Below are Debye temperature and density of 12 crystals with the half-Heusler structure. None of the values is measured. They were computed in UPET with PET-OMat-S+D3(BJ). The mean atomic mass column needs no calculation. The formula alone fixes it.

| crystal | elastic Debye temperature (K) | mean atomic mass (u) | density (g/cm³) |
|---|---|---|---|
| NbRuBi | 256.0 | 134.32 | 10.91 |
| TiPtGe | 286.3 | 105.19 | 10.07 |
| HfNiSi | 425.9 | 88.42 | 9.44 |
| LuNiP | 374.8 | 88.21 | 9.13 |
| NbRuSb | 338.4 | 105.25 | 9.09 |
| TiPtSi | 373.4 | 90.34 | 9.08 |
| NbRuAs | 353.7 | 89.63 | 8.62 |
| VRuSb | 289.9 | 91.26 | 8.52 |
| TiCoAs | 490.2 | 60.57 | 7.10 |
| LiInC | 486.7 | 44.59 | 5.77 |
| LiZnN | 662.3 | 28.78 | 5.02 |
| LiZnAs | 408.2 | 49.08 | 4.87 |

At the top of the Debye temperature range is LiZnN, with 662.3 K. At the bottom is NbRuBi, with 256.0 K. The trend is negative. A higher mean atomic mass usually comes with a lower Debye temperature.

HfNiSi and LuNiP form an exception. HfNiSi has a higher mean atomic mass (88.42 u against 88.21 u). Its Debye temperature is higher all the same (425.9 K against 374.8 K). One element steps down its group in the series NbRuAs 353.7 K, NbRuSb 338.4 K, NbRuBi 256.0 K. Each step lowers the Debye temperature.